The table lists the band gaps of 9 crystals that contain platinum, calculated with HSE03 in VASP. The crystal structures had been relaxed with PBEsol before these calculations. The mean atomic mass depends only on the formula and is therefore not a calculated result.

```json
[
  {"crystal": "Cs2PtCl6 (Fm-3m)", "band gap (eV)": 3.2, "mean atomic mass (u)": 74.84},
  {"crystal": "ZrPtGe (half-Heusler)", "band gap (eV)": 1.5, "mean atomic mass (u)": 119.64},
  {"crystal": "PdPtTeSeS2 (P1)", "band gap (eV)": 1.3, "mean atomic mass (u)": 95.37},
  {"crystal": "CsRbPtI6 (F-43m)", "band gap (eV)": 0.9, "mean atomic mass (u)": 130.54},
  {"crystal": "PtSe (P4_2/m)", "band gap (eV)": 0.8, "mean atomic mass (u)": 137.03},
  {"crystal": "LuYPt2Sb2 (P-4m2)", "band gap (eV)": 0.6, "mean atomic mass (u)": 149.59},
  {"crystal": "PtAs2 (Pa-3)", "band gap (eV)": 0.6, "mean atomic mass (u)": 114.97},
  {"crystal": "YPtBi (half-Heusler)", "band gap (eV)": 0.0, "mean atomic mass (u)": 164.32},
  {"crystal": "PdPtTe4 (P2_1/c)", "band gap (eV)": 0.0, "mean atomic mass (u)": 135.32}
]
```

For most crystals in the table, a higher mean atomic mass corresponds to a smaller band gap. One exception is CsRbPtI6. Its mean atomic mass is higher than that of PtAs2 (130.54 u against 114.97 u), but its band gap, 0.9 eV, is larger than that of PtAs2, 0.6 eV.